### Table of mean nearest-neighbour distance and formation energy for crystals of space group Cm

For 17 crystals of space group Cm, the mean nearest-neighbour distance and formation energy were calculated with PBEsol, using SIESTA, and are listed below. Unlike the other columns, the mean atomic mass comes directly from the formula. Not all of these crystals are necessarily possible to make. Calculations of this type cannot decide that, and some exist only on paper.

| crystal | mean atomic mass (u) | mean nearest-neighbour distance (Å) | formation energy (eV/atom) |
|---|---|---|---|
| Sc2AsN | 44.7 | 2.21 | -1.52 |
| K2IBrO6 | 38.1 | 2.00 | -0.98 |
| Mg5HgTe2Se3S | 70.5 | 2.60 | -0.96 |
| GeSnS2 | 63.9 | 2.73 | -0.50 |
| Zn2Cd2HgSe5 | 95.1 | 2.55 | -0.50 |
| Zn4Te2SeS | 78.5 | 2.44 | -0.44 |
| TaNbVTe6 | 121.2 | 2.70 | -0.37 |
| Ge4SnSe5 | 80.4 | 2.71 | -0.31 |
| AlGaIn3As2P3 | 68.4 | 2.45 | -0.29 |
| Ga2B4P3N3 | 26.5 | 1.66 | -0.24 |
| Ge4Sn4Te7Se | 108.6 | 2.89 | -0.23 |
| WSiGe | 94.9 | 2.63 | -0.19 |
| MnZnCd2Te4 | 106.9 | 2.71 | -0.18 |
| AlGaIn2Sb4 | 101.7 | 2.71 | -0.08 |
| Nb3Si3C5 | 38.5 | 1.94 | 0.00 |
| Cu5AuSn4Bi2 | 117.3 | 2.64 | 0.05 |
| Si3Sn2Pb3 | 117.9 | 2.61 | 0.34 |

Ge4Sn4Te7Se shows the largest mean nearest-neighbour distance in the table, 2.89 Å. The smallest mean nearest-neighbour distance, 1.66 Å, belongs to Ga2B4P3N3. In most cases, a larger mean nearest-neighbour distance goes with a higher mean atomic mass. Compared with Si3Sn2Pb3, GeSnS2 has a larger mean nearest-neighbour distance (2.73 Å against 2.61 Å) but a mean atomic mass that is lower (63.9 u against 117.9 u). This pair runs against the tendency. The mean nearest-neighbour distance of Mg5HgTe2Se3S, 2.60 Å, is close to that of Cu5AuSn4Bi2, 2.64 Å. Their mean atomic masses differ clearly: 70.5 u against 117.3 u.